## Minimum direct gap, ionisation energy and electron affinity computed for single layers that contain selenium

I calculated the minimum direct gap, ionisation energy and electron affinity of 6 single layers that contain selenium with PBEsol, using Quantum ESPRESSO 7.5, and the values are collected in the table below. All structures had been relaxed with PBE first, and I used them as they were.

```
crystal   minimum direct gap (eV)  ionisation energy (eV)  electron affinity (eV)
GeSn2Se6                    0.778                     5.9                     5.5
InCuSe2                     0.941                     5.3                     4.3
MoSe2                       1.449                     5.4                     3.9
WMoSe4                      1.471                     5.3                     3.8
WSe2                        1.541                     5.2                     3.6
Ge2SeS                      1.413                     4.7                     3.5
```

I get the largest minimum direct gap for WSe2 (1.541 eV) and the smallest minimum direct gap for GeSn2Se6 (0.778 eV). I see a general trend: a larger minimum direct gap usually comes with a smaller electron affinity. WMoSe4 and Ge2SeS don't fit the trend. Although WMoSe4 has the larger minimum direct gap (1.471 eV versus 1.413 eV), its electron affinity is larger: 3.8 eV against 3.5 eV.